The following entries cover 15 films with (11-20) faces. Their surface energy and mean nearest-neighbour distance are calculated values, obtained with PET-MAD-S 1.6 in UPET 0.3.1.

<table>
<tr><th>crystal</th><th>crystal structure</th><th>film</th><th>surface energy (J/m²)</th><th>mean nearest-neighbour distance (Å)</th></tr>
<tr><td>TaVC2(11-20)</td><td>R-3m</td><td>4.6 Å</td><td>3.8</td><td>2.0757</td></tr>
<tr><td>GaAlN2(11-20)</td><td>P3m1</td><td>6.3 Å</td><td>2.2</td><td>1.8366</td></tr>
<tr><td>Sc2InN3(11-20)</td><td>P3m1</td><td>5.2 Å</td><td>1.7</td><td>2.0474</td></tr>
<tr><td>SrHfN2(11-20)</td><td>R-3m</td><td>6.6 Å</td><td>1.4</td><td>2.1769</td></tr>
<tr><td>CoPtSeO(11-20)</td><td>R3m</td><td>4.6 Å</td><td>0.9</td><td>1.9994</td></tr>
<tr><td>Ge2PbC(11-20)</td><td>P-6m2</td><td>9.8 Å</td><td>0.8</td><td>2.1156</td></tr>
<tr><td>In2CS(11-20)</td><td>P3m1</td><td>3.8 Å</td><td>0.7</td><td>2.1910</td></tr>
<tr><td>ScAlIn2As4(11-20)</td><td>P3m1</td><td>10.6 Å</td><td>0.6</td><td>2.5486</td></tr>
<tr><td>InAg(11-20)</td><td>P3m1</td><td>4.9 Å</td><td>0.6</td><td>2.7841</td></tr>
<tr><td>Li4CuAuSb2(11-20)</td><td>R3m</td><td>6.8 Å</td><td>0.5</td><td>2.6236</td></tr>
<tr><td>ZnCuS2(11-20)</td><td>P3m1</td><td>9.4 Å</td><td>0.5</td><td>2.2306</td></tr>
<tr><td>PdSe(11-20)</td><td>NiAs type</td><td>3.8 Å</td><td>0.5</td><td>2.5008</td></tr>
<tr><td>Zn3Te2Se(11-20)</td><td>P3m1</td><td>4.2 Å</td><td>0.3</td><td>2.4795</td></tr>
<tr><td>Pb5Te3Se2(11-20)</td><td>R-3m</td><td>8.9 Å</td><td>0.3</td><td>2.9595</td></tr>
<tr><td>KNaI2(11-20)</td><td>R-3m</td><td>9.4 Å</td><td>0.2</td><td>3.1959</td></tr>
</table>

No crystal in the table exceeds the surface energy of TaVC2(11-20), which is 3.8 J/m², and none falls below that of KNaI2(11-20), which is 0.2 J/m². Crystals with a higher surface energy tend to have a smaller mean nearest-neighbour distance, although the relation is not strict. The tendency does not hold for InAg(11-20) and Zn3Te2Se(11-20). With a surface energy of 0.6 J/m², InAg(11-20) exceeds Zn3Te2Se(11-20) (0.3 J/m²), while its mean nearest-neighbour distance of 2.7841 Å is larger than the 2.4795 Å of Zn3Te2Se(11-20). A mean surface energy of 1.8 J/m² is found for the 3 crystals that contain carbon, and one of 0.8 J/m² for the remainder.